**Computed band gap and formation energy of crystals of space group C2/m that contain sulfur**

In this experiment 8 crystals of space group C2/m that contain sulfur were calculated with r2SCAN+D3(BJ) in VASP, and their band gap and formation energy are set out below. The mean atomic mass is fixed by the composition and is not an outcome of the calculations.

```
crystal	band gap (eV)	formation energy (eV/atom)	mean atomic mass (u)
SbS2	1.31	-0.33	62
Hf2PtS6	1.38	-1.38	83
Nb2Sn3S10	0.17	-0.79	58
ZrSnS4	0.35	-1.16	56
As4Te3S3	0.00	0.00	78
Bi4Te3S3	0.15	-0.32	131
NbSeSBr2	1.21	-1.07	73
HfSn3S8	0.93	-0.88	66
```

- Of the crystals in the table, Hf2PtS6 has the largest band gap, at 1.38 eV, and As4Te3S3 the smallest, at 0.00 eV.
- On the whole, the band gap is smaller where the formation energy is higher.
- A departure from this is found for SbS2 and ZrSnS4. Although the formation energy of SbS2 is higher (-0.33 eV/atom versus -1.16 eV/atom), its band gap is larger (1.31 eV versus 0.35 eV).